# Calculated lattice parameter a and formation energy of crystals with the Heusler structure

Below are the calculated lattice parameter a and formation energy of 19 crystals with the Heusler structure. All values come from PBE calculations in VASP.

```
crystal,a (Å),formation energy (eV/atom)
Ni2RuSi,5.7573,-0.056
MnNi2Ge,5.8099,-0.235
Ni2RuGe,5.8513,0.090
AlCo2W,5.8721,-0.179
TiAlNi2,5.8957,-0.629
MnRu2Si,5.9039,-0.453
Ni2RuSn,6.0568,0.090
Ni2PtSn,6.1154,-0.227
NbNiMo2,6.2423,0.212
Li2CuSn,6.3062,-0.196
LiPd2Sn,6.3515,-0.642
TaNbTc2,6.3677,-0.419
Cu2AgSn,6.3829,0.060
LiGa2Au,6.4208,-0.318
ScGa2Au,6.5965,-0.397
Li2AgBi,6.7233,-0.361
ScZr2Al,6.9599,-0.123
Eu2HgBi,7.9341,-0.729
Sr2LaIn,8.4899,0.032
```

In this set, Eu2HgBi has the lowest formation energy, −0.729 eV/atom, and NbNiMo2 the highest, 0.212 eV/atom. In this table, the lattice parameter a and the formation energy show no clear relation. Although the lattice parameter a of MnNi2Ge (5.8099 Å) is close to that of TiAlNi2 (5.8957 Å), their formation energy differs clearly: −0.235 eV/atom against −0.629 eV/atom.